# Change in volume per atom and maximum gap near the Fermi level for a set of point defects in crystals that contain vanadium

The table lists the change in volume per atom and maximum gap near the Fermi level of 9 point defects in crystals that contain vanadium, calculated with PBE in VASP.

```json
[
  {"crystal": "V2Zn3O8", "crystal structure": "Cmce", "defect": "Al-doped, cell of 26 atoms", "change in volume (%)": -2.289, "max. gap near the Fermi level (eV)": 2.67},
  {"crystal": "VAlO4", "crystal structure": "P6_3mc", "defect": "Pb-doped, cell of 36 atoms", "change in volume (%)": 3.770, "max. gap near the Fermi level (eV)": 2.50},
  {"crystal": "CaV2O6", "crystal structure": "C2/m", "defect": "25% Mo", "change in volume (%)": 2.935, "max. gap near the Fermi level (eV)": 2.46},
  {"crystal": "VInO4", "crystal structure": "Cmcm", "defect": "25% Sn", "change in volume (%)": 0.657, "max. gap near the Fermi level (eV)": 2.43},
  {"crystal": "NbVO5", "crystal structure": "Cm", "defect": "Ta-doped, cell of 28 atoms", "change in volume (%)": -0.465, "max. gap near the Fermi level (eV)": 1.70},
  {"crystal": "VCu3S4", "crystal structure": "P-43m", "defect": "Ti-doped, cell of 32 atoms", "change in volume (%)": 1.151, "max. gap near the Fermi level (eV)": 1.02},
  {"crystal": "Li2VAlO4", "crystal structure": "P2/m", "defect": "Hg-doped, cell of 32 atoms", "change in volume (%)": 5.847, "max. gap near the Fermi level (eV)": 0.76},
  {"crystal": "VCoSi", "crystal structure": "half-Heusler", "defect": "25% Ti", "change in volume (%)": 2.058, "max. gap near the Fermi level (eV)": 0.49},
  {"crystal": "KVCu2Se4", "crystal structure": "Ama2", "defect": "12.5% Co", "change in volume (%)": -0.259, "max. gap near the Fermi level (eV)": 0.39}
]
```

The change in volume per atom does not follow the maximum gap near the Fermi level in any clear way here.